This data set lists the volume per atom, effective hole mass and minimum direct gap of 10 crystals that contain boron. All values were calculated with SCAN in GPAW 26.7.0.

```
crystal         volume per atom (Å³)  hole mass (mₑ)  minimum direct gap (eV)
CuBSe2 (I-42d)                  16.7             0.4                    1.705
InBN2 (P3m1)                    10.4             0.4                    1.162
BN (wurtzite)                    5.9             0.7                    8.997
GaBAsP (Pmm2)                   16.8             0.2                    0.661
GaBN2 (P3m1)                     8.8             0.7                    3.589
ScBN2 (P3m1)                    10.1             1.2                    2.484
B2Te5 (I4/m)                    26.9             0.3                    1.213
BP (wurtzite)                   11.6             0.4                    3.063
GaBP2 (P3m1)                    15.9             0.3                    1.321
AlBN2 (P3m1)                     8.2             0.8                    5.641
```

The largest minimum direct gap in the table belongs to BN (8.997 eV), and the smallest to GaBAsP (0.661 eV). In most cases, the entries with a larger minimum direct gap are those with a smaller volume per atom.

The trend does not hold for CuBSe2 and InBN2. Although CuBSe2 has the larger minimum direct gap of the two (1.705 eV versus 1.162 eV), its volume per atom of 16.7 Å³ is larger than that of InBN2 (10.4 Å³). Averaged over the 5 entries that contain nitrogen, the minimum direct gap is 4.375 eV, compared with 1.593 eV for the rest.